For 12 crystals that contain zirconium, mean nearest-neighbour distance, density and band gap were calculated with LDA+U, using SIESTA 5.4.2. The table gives the results.

<table>
<tr><th>crystal</th><th>structure</th><th>mean nearest-neighbour distance (Å)</th><th>density (g/cm³)</th><th>band gap (eV)</th></tr>
<tr><td>ZrTiPb2O6</td><td>P4/mmm</td><td>2.1350</td><td>8.3</td><td>2.0</td></tr>
<tr><td>ZrTi2Pb3O9</td><td>P4mm</td><td>2.0679</td><td>8.3</td><td>1.9</td></tr>
<tr><td>ZrTiPb2O6</td><td>Pmm2</td><td>2.0539</td><td>8.2</td><td>2.4</td></tr>
<tr><td>CaZrPb2O6</td><td>P4mm</td><td>2.1362</td><td>7.3</td><td>1.0</td></tr>
<tr><td>ZrZnO3</td><td>R-3</td><td>2.0226</td><td>6.1</td><td>4.0</td></tr>
<tr><td>ZrMn2SnO6</td><td>R3</td><td>2.0513</td><td>5.9</td><td>2.2</td></tr>
<tr><td>ZrSnO4</td><td>I4_1/amd</td><td>1.9760</td><td>5.9</td><td>2.5</td></tr>
<tr><td>ZrHfTiGeO8</td><td>P2</td><td>1.9341</td><td>5.8</td><td>3.3</td></tr>
<tr><td>ZrTi3O8</td><td>Immm</td><td>1.9607</td><td>4.6</td><td>2.2</td></tr>
<tr><td>Ca2ZrTiO6</td><td>P4/mmm</td><td>2.0968</td><td>4.2</td><td>2.0</td></tr>
<tr><td>ZrTi3O8</td><td>C222</td><td>1.9499</td><td>4.2</td><td>2.6</td></tr>
<tr><td>ZrHfTi2O8</td><td>Pm</td><td>1.8877</td><td>3.7</td><td>3.7</td></tr>
</table>

Mostly, the mean nearest-neighbour distance is smaller in crystals whose band gap is larger. The tendency does not always hold. For ZrZnO3, the band gap is larger than for ZrTi3O8 (C222) (4.0 eV against 2.6 eV), and still its mean nearest-neighbour distance is larger (2.0226 Å against 1.9499 Å).